# Values of electron affinity, band gap and mean nearest-neighbour distance calculated for films that contain lead

Calculated values of electron affinity, band gap and mean nearest-neighbour distance for 7 films that contain lead are collected in the table. All calculations used PBE and were run in VASP 6.6.1.

| crystal | crystal structure | film | electron affinity (eV) | band gap (eV) | mean nearest-neighbour distance (Å) |
|---|---|---|---|---|---|
| Pb5SeS4(100) | C2/m | 12.3 Å | 3.8 | 1.0 | 2.7985 |
| Pb5Te4Se(100) | C2/m | 6.6 Å | 3.9 | 0.7 | 2.9761 |
| Pb6Se5S(010) | C2/m | 19.7 Å | 4.2 | 0.4 | 2.9671 |
| PbF2(111) | fluorite | 13.8 Å | 2.4 | 4.3 | 2.5075 |
| PbCO3(001) | Pnma | 8.6 Å | 2.7 | 3.2 | 1.5450 |
| PbSnS2(10-10) | R-3m | 3.6 Å | 3.8 | 0.5 | 2.6087 |
| PbS(001) | rock salt | 6.0 Å | 2.8 | 1.7 | 2.6917 |

Ordered by band gap, the crystals fall roughly into the reverse order of electron affinity. One departure from this trend concerns Pb5Te4Se(100) and PbSnS2(10-10). Although the band gap of Pb5Te4Se(100) is larger (0.7 eV versus 0.5 eV), its electron affinity is larger (3.9 eV versus 3.8 eV).